## Density and volume per atom for a set of crystals of the Cu3Au type that contain molybdenum

The table lists the density and volume per atom of 12 crystals of the Cu3Au type that contain molybdenum, as calculated with PBE in the unnamed plane-wave code. Unlike the other columns, the mean atomic mass is derived directly from the formula rather than calculated.

| crystal | density (g/cm³) | mean atomic mass (u) | volume per atom (Å³) |
|---|---|---|---|
| Mo3C | 9.42 | 74.97 | 13.21 |
| MoSi3 | 5.38 | 45.05 | 13.91 |
| MoP3 | 5.48 | 47.22 | 14.30 |
| Mo3S | 8.82 | 79.98 | 15.05 |
| Ga3Mo | 8.11 | 76.28 | 15.61 |
| HfMo3 | 11.10 | 116.59 | 17.43 |
| Mo3Pb | 11.77 | 123.76 | 17.46 |
| MoAs3 | 7.59 | 80.18 | 17.54 |
| Mo3Bi | 11.61 | 124.21 | 17.76 |
| Cd3Mo | 9.40 | 108.30 | 19.14 |
| SrMo3 | 7.95 | 93.87 | 19.60 |
| Sr3Mo | 4.24 | 89.70 | 35.14 |

The largest volume per atom in the table is found for Sr3Mo (35.14 Å³), the smallest for Mo3C (13.21 Å³). In most cases, the volume per atom is larger where the mean atomic mass is higher. An exception is formed by Mo3Pb and Sr3Mo: Mo3Pb has the higher mean atomic mass (123.76 u against 89.70 u), yet its volume per atom is smaller (17.46 Å³ against 35.14 Å³).